# Crystals that contain silicon: density and shear modulus

Below are the density and shear modulus of 6 crystals that contain silicon. All values were calculated with r2SCAN in VASP.

| crystal | density (g/cm³) | shear modulus (GPa) |
|---|---|---|
| Si7C (P-43m) | 2.51 | 82.81 |
| Si7Pb (Pm) | 3.80 | 53.10 |
| ZrSi (Pnma) | 5.61 | 99.16 |
| Si2GeSnO8 (Immm) | 5.63 | 154.08 |
| TaSi2 (P6/mmm) | 9.05 | 51.19 |
| Nb6SiPb (Pm-3) | 9.07 | 62.74 |

No clear connection between the density and the shear modulus can be seen in this table. A similar density does not mean a similar shear modulus here: ZrSi and Si2GeSnO8 have 5.61 g/cm³ and 5.63 g/cm³, but 99.16 GPa and 154.08 GPa. Nb6SiPb has the highest density in the table, 9.07 g/cm³, and Si7C has the lowest, 2.51 g/cm³.